For 17 crystals of four elements, the density and mean nearest-neighbour distance were calculated with PBE using GPAW, and the table gives the results.

| crystal | density (g/cm³) | mean nearest-neighbour distance (Å) |
|---|---|---|
| YTaGe2O8 (I-4m2) | 6.1 | 1.8462 |
| HfTaV2N4 (P3m1) | 10.7 | 2.1388 |
| Al3AsPN (P3m1) | 3.1 | 2.1667 |
| MgZnGe2O4 (Cmmm) | 5.2 | 2.1706 |
| YRe2GeC (Cmcm) | 11.2 | 2.2184 |
| Ca2NbBiO6 (P4/mmm) | 5.3 | 2.2211 |
| Sr2SnPbO6 (Fm-3m) | 6.8 | 2.2403 |
| Ba2TaSbO6 (P4/mmm) | 7.2 | 2.2466 |
| TaSnPbC (P3m1) | 9.8 | 2.3387 |
| Zn7Hg2Te6S3 (Cm) | 5.8 | 2.5382 |
| TiVW2Si4 (Pmm2) | 8.2 | 2.5588 |
| Ta3ZnMo3Ge (R3) | 12.4 | 2.5871 |
| Cd4TeSe2S (P3m1) | 5.3 | 2.6596 |
| CdCu2SnTe4 (I-42m) | 5.8 | 2.6653 |
| ZnHgPb6Se8 (P2/m) | 7.6 | 2.7702 |
| Ba2Ti2Te3Se3 (P-6m2) | 5.5 | 2.8613 |
| K4ZnSbAs (R3m) | 2.5 | 3.0222 |

The highest density in the table belongs to Ta3ZnMo3Ge, at 12.4 g/cm³, and the lowest to K4ZnSbAs, at 2.5 g/cm³. No clear link between the mean nearest-neighbour distance and the density appears in these data.